# Crystals that contain germanium: Young's modulus and mean nearest-neighbour distance

The following table holds 12 crystals that contain germanium. For each of them the Young's modulus and mean nearest-neighbour distance were calculated with PET-OMat-S, and the program used was UPET.

| crystal | Young's modulus (GPa) | mean nearest-neighbour distance (Å) |
|---|---|---|
| Hf4TiSi2GeO16 (P-4m2) | 225 | 1.78 |
| Y2Re4SiGeC2 (Amm2) | 191 | 2.22 |
| ThRu2Ge2 (I4/mmm) | 182 | 2.63 |
| Mn3CrCo4Ge4 (C2/m) | 161 | 2.42 |
| Mn6GaGe (P4/mmm) | 159 | 2.58 |
| TiWGe2 (Pmm2) | 159 | 2.68 |
| Cr3Fe3Ge2 (P-6m2) | 153 | 2.51 |
| Ni2Pt2Si3Ge (I4mm) | 139 | 2.40 |
| LaFePdGe2 (F222) | 101 | 2.66 |
| Si5GeSnC (Amm2) | 76 | 2.21 |
| Si3GeO8 (C2) | 60 | 1.64 |
| CoGe (CsCl type) | 58 | 2.53 |

The mean nearest-neighbour distance ranges from 1.64 Å for Si3GeO8 up to 2.68 Å for TiWGe2. We find no clear connection between the mean nearest-neighbour distance and the Young's modulus of these crystals. The mean nearest-neighbour distance hardly differs between ThRu2Ge2 (2.63 Å) and LaFePdGe2 (2.66 Å). Their Young's moduli, however, are quite different, 182 GPa against 101 GPa.